### Electron affinity and mean nearest-neighbour distance in films with (11-20) faces, calculated values

Listed below are 10 films with (11-20) faces with their electron affinity and mean nearest-neighbour distance, all calculated in GPAW with PBEsol.

```
crystal,crystal structure,film,electron affinity (eV),mean nearest-neighbour distance (Å)
Cs2NaBr3(11-20),P-3m1,4.7 Å,1.504,3.12
CaGaAgSb2(11-20),P3m1,6.8 Å,3.946,2.75
CdHgSeS(11-20),R3m,6.4 Å,4.449,2.52
Cd2SeS(11-20),–,"8 Å, Se at the surface",4.169,2.52
Li2S(11-20),P6_3/mmc,3.9 Å,1.677,2.34
In2TeC(11-20),R3m,3.9 Å,3.924,2.28
CaCdF4(11-20),R-3m,3.8 Å,3.084,2.22
AlBSbAs(11-20),P3m1,5.6 Å,4.063,2.17
Al2TeC(11-20),R3m,10.8 Å,4.060,2.11
AlCuO2(11-20),P6_3/mmc,4.3 Å,3.276,1.81
```

The largest mean nearest-neighbour distance is found for Cs2NaBr3(11-20) and the smallest for AlCuO2(11-20), with 3.12 Å and 1.81 Å. No clear link between the electron affinity and the mean nearest-neighbour distance appears in these data.